Here we turn to 12 films with (11-20) faces that contain germanium. Their ionisation energy, band gap and electron affinity, as calculated with r2SCAN in GPAW 26.7.0, are listed in the table that follows. All crystal structures had first been relaxed with PBEsol, and the calculations were then carried out on those structures.

| crystal | crystal structure | film | ionisation energy (eV) | band gap (eV) | electron affinity (eV) |
|---|---|---|---|---|---|
| BeGeAs2(11-20) | R3m | 7.6 Å | 5.2 | 0.406 | 4.787 |
| Si2Ge5C(11-20) | P3m1 | 3.8 Å | 5.2 | 0.737 | 4.418 |
| Si2GeC(11-20) | P3m1 | 6.8 Å | 4.6 | 0.249 | 4.370 |
| SiGe2C(11-20) | P3m1 | 7.1 Å | 4.6 | 0.306 | 4.280 |
| SnGeSiC(11-20) | P3m1 | 7.4 Å | 4.7 | 0.474 | 4.254 |
| GeTe(11-20) | R3m | 12.5 Å | 4.8 | 0.711 | 4.043 |
| Ge3Pb2Te5(11-20) | – | 10 Å, Pb at the surface | 4.0 | 0.319 | 3.693 |
| SiGeSn2(11-20) | R3m | 8.6 Å, H-capped | 4.7 | 1.307 | 3.398 |
| SiGe3(11-20) | P3m1 | 11.8 Å, H-capped | 4.6 | 1.171 | 3.389 |
| SiGe2Sn(11-20) | R3m | 4.1 Å, H-capped | 5.1 | 2.177 | 2.943 |
| Ge(11-20) | P6_3/mmc | 6.0 Å, H-capped | 5.1 | 2.248 | 2.901 |
| SiGe(11-20) | wurtzite | 3.9 Å, H-capped | 5.7 | 3.293 | 2.420 |

In the table, BeGeAs2(11-20) has the largest electron affinity and SiGe(11-20) the smallest, with values of 4.787 eV and 2.420 eV respectively. On the whole, crystals with a larger band gap tend to have a smaller electron affinity, although the trend is not without exceptions. The tendency does not hold for Si2Ge5C(11-20) and Ge3Pb2Te5(11-20). With a larger band gap (0.737 eV against 0.319 eV), Si2Ge5C(11-20) still has a larger electron affinity (4.418 eV against 3.693 eV). For the 4 crystals that contain carbon, the mean electron affinity is 4.330 eV, and for all the others it is 3.447 eV.